The table below gives the minimum optical phonon frequency, density and maximum zone-centre phonon frequency without LO shift of 10 crystals of two elements. All values come from PET-OMAD-S+D3(BJ) calculations carried out in UPET.

| crystal | min. optical phonon at Γ (cm⁻¹) | density (g/cm³) | max. phonon at Γ, no LO shift (cm⁻¹) |
|---|---|---|---|
| HC2 (P2_1/c) | 35 | 1.518 | 3096 |
| Sb2Se3 (R-3m) | 55 | 6.428 | 205 |
| TaAs2 (C2/m) | 123 | 10.729 | 285 |
| BN (wurtzite) | 447 | 3.546 | 1139 |
| SiS2 (P6_222) | -64 | 2.024 | 594 |
| Sb2S3 (R-3m) | 55 | 5.054 | 293 |
| V2O5 (P2_1/m) | 99 | 3.943 | 1078 |
| CdSe (wurtzite) | 28 | 5.828 | 195 |
| SrC2 (C2/c) | 69 | 3.423 | 1871 |
| ScN (P6_3/mmc) | 280 | 3.811 | 527 |

For the maximum zone-centre phonon frequency without LO shift, HC2 marks the upper end of the table at 3096 cm⁻¹, and CdSe marks the lower end at 195 cm⁻¹. As a rule, though not without exception, the crystals with the higher density show the lower maximum zone-centre phonon frequency without LO shift. TaAs2 and CdSe depart from the trend. With a density of 10.729 g/cm³, TaAs2 exceeds CdSe (5.828 g/cm³), yet the maximum zone-centre phonon frequency without LO shift of TaAs2, 285 cm⁻¹, is higher than that of CdSe, 195 cm⁻¹. Another exception involves BN and SiS2. Although BN has the higher density of the two, 3.546 g/cm³ compared with 2.024 g/cm³, its maximum zone-centre phonon frequency without LO shift (1139 cm⁻¹) is higher than that of SiS2 (594 cm⁻¹). A minus sign in front of a phonon frequency marks it as imaginary. The structure that yields it does not remain stable in this form.